**Films with (11-20) faces that contain magnesium: density of states near the Fermi level and work function**

The density of states near the Fermi level and work function in this table came from PBEsol calculations run in GPAW, one for each of the 13 films with (11-20) faces that contain magnesium.

| crystal | crystal structure | film | DOS within 0.2 eV of the Fermi level (states/eV per atom) | work function (eV) |
|---|---|---|---|---|
| MgBi(11-20) | WC type | 5.5 Å | 0.5 | 3.077 |
| Lu2YMg3(11-20) | – | 10 Å, Y at the surface | 1.5 | 3.165 |
| Y2MgC2(11-20) | P-6m2 | 5.6 Å | 0.5 | 3.283 |
| Ca2MgAgSi2(11-20) | – | 9 Å, Ag at the surface | 0.4 | 3.577 |
| Mg2Zr5Be3B5(11-20) | – | 8 Å, Mg at the surface | 0.5 | 3.812 |
| Mg3Cd2Bi5(11-20) | – | 9 Å, Cd at the surface | 0.3 | 3.885 |
| Mg3Zn2Bi5(11-20) | – | 9 Å, Zn at the surface | 0.3 | 3.993 |
| LaMgAl4Ge4(11-20) | – | 8 Å, Mg at the surface | 0.5 | 4.079 |
| Mg2Al3B10(11-20) | – | 8 Å, Mg at the surface | 0.2 | 4.304 |
| MgZrSb2(11-20) | R-3m | 6.0 Å | 0.8 | 4.486 |
| CaMgSi4(11-20) | – | 8 Å, Mg at the surface | 0.3 | 4.662 |
| MgSnSb2(11-20) | R3m | 6.9 Å | 0.6 | 4.828 |
| MgGeSb2(11-20) | P3m1 | 6.6 Å | 0.7 | 4.872 |

We looked for a link between work function and density of states near the Fermi level and, for these crystals, did not find a clear one. The 3 crystals that contain antimony had a mean work function of 4.729 eV, compared with 3.784 eV for the others.